We calculate the density of states near the Fermi level and maximum shift of a host atom of 13 oxygen interstitials with PBE in VASP 6.6.1 and collect the values in the table below.

| crystal | crystal structure | defect | DOS within 0.4 eV of the Fermi level (states/eV per atom) | max. shift of a host atom (Å) |
|---|---|---|---|---|
| CaGa2GeTe | P6_3mc | O interstitial, cell of 31 atoms | 0.1 | 0.45 |
| HfWN2 | P-6m2 | O interstitial, cell of 37 atoms | 0.2 | 2.07 |
| WMoSi4 | P2_1/m | O interstitial, cell of 25 atoms | 0.2 | 0.30 |
| LaC2 | I4/mmm | O interstitial, cell of 25 atoms | 0.3 | 0.33 |
| HfN | rock salt | O interstitial, cell of 33 atoms | 0.3 | 0.29 |
| Al2Pd3 | I4/mmm | O interstitial, cell of 26 atoms | 0.3 | 0.25 |
| Al6Cu | C2/m | O interstitial, cell of 29 atoms | 0.4 | 0.17 |
| Mg14ZnAl | Amm2 | O interstitial, cell of 33 atoms | 0.4 | 0.09 |
| Hf2Mo2C3 | R3m | O interstitial, cell of 29 atoms | 0.4 | 0.19 |
| Ti8C5 | R-3m | O interstitial, cell of 27 atoms | 0.5 | 0.07 |
| AlCo | CsCl type | O interstitial, cell of 33 atoms | 0.5 | 0.41 |
| Zr3CN | R3c | O interstitial, cell of 31 atoms | 0.5 | 0.11 |
| Cu4O3 | I4_1/amd | O interstitial, cell of 29 atoms | 0.5 | 0.17 |

The O interstitial in HfWN2 has the largest maximum shift of a host atom in the table, 2.07 Å, and the O interstitial in Ti8C5 the smallest, 0.07 Å. The table shows a tendency for the density of states near the Fermi level to decrease as the maximum shift of a host atom increases. Compare the O interstitial in AlCo with the O interstitial in Al2Pd3: the O interstitial in AlCo has the larger maximum shift of a host atom (0.41 Å versus 0.25 Å) but the higher density of states near the Fermi level (0.5 states/eV per atom versus 0.3 states/eV per atom).